Crystals of space group C2/m: volume per atom, maximum zone-centre phonon frequency without LO shift, formation energy and Young's modulus

The table below lists the volume per atom, maximum zone-centre phonon frequency without LO shift, formation energy and Young's modulus of 10 crystals of space group C2/m, all calculated with PET-MAD-S 1.6 in UPET.

\begin{tabular}{lrrrr}
\hline
crystal & volume per atom (Å³) & max. phonon at Γ, no LO shift (cm⁻¹) & formation energy (eV/atom) & Young's modulus (GPa) \\
\hline
Zn3CdF8 & 12.34 & 510.3 & -2.58 & 87 \\
La5PN4 & 19.65 & 397.7 & -1.60 & 136 \\
TiNbN2 & 10.15 & 606.0 & -1.59 & 349 \\
Na6LiAuS4 & 22.75 & 487.2 & -1.19 & 39 \\
Ta3NbC4 & 11.15 & 626.1 & -0.73 & 349 \\
Pb2SeS & 28.12 & 201.9 & -0.69 & 64 \\
NaAg4I5 & 29.81 & 144.8 & -0.62 & 29 \\
RuWSi4 & 13.21 & 433.2 & -0.22 & 234 \\
Nb2W3 & 16.74 & 209.0 & -0.04 & 213 \\
Cd3Os4Si3 & 14.99 & 402.6 & 0.07 & 198 \\
\hline
\end{tabular}

Averaged over the 3 crystals that contain niobium, the Young's modulus is 304 GPa. For the remaining crystals the mean is 112 GPa. As a rough guide, the crystals whose volume per atom is larger are mostly the ones whose Young's modulus is lower. An example that does not fit is Nb2W3, whose volume per atom of 16.74 Å³ is larger than the 12.34 Å³ of Zn3CdF8, while its Young's modulus, at 213 GPa, is higher than the 87 GPa of Zn3CdF8.